## Exercise: comparing lattice parameter c, density, lattice parameter b and volume per atom across crystals of space group Cmmm

Here are 6 crystals of space group Cmmm together with their lattice parameter c, density, lattice parameter b and volume per atom. These values are calculated, not measured: the method is optPBE-vdW, and the program is VASP 6.6.1.

```
crystal   c (Å)  density (g/cm³)  b (Å)  volume per atom (Å³)
AlWS4    3.4579            4.816   8.48                19.484
TiAuPd   4.7915           11.790   8.61                16.491
VMoGe4   4.7062            7.884   8.31                15.354
ScAlN2   3.3047            3.162   8.23                13.125
Hf4C3O   3.2759           12.734   9.26                12.486
Ti4C3O   3.0562            4.958   8.66                10.194
```

If we sort by lattice parameter b, Hf4C3O comes out on top with 9.26 Å and ScAlN2 ends up last with 8.23 Å. Comparing the columns, crystals with a higher density mostly have a larger lattice parameter b as well. An exception appears with TiAuPd and Ti4C3O. Although TiAuPd has the higher density (11.790 g/cm³ against 4.958 g/cm³), its lattice parameter b of 8.61 Å is smaller than the 8.66 Å of Ti4C3O.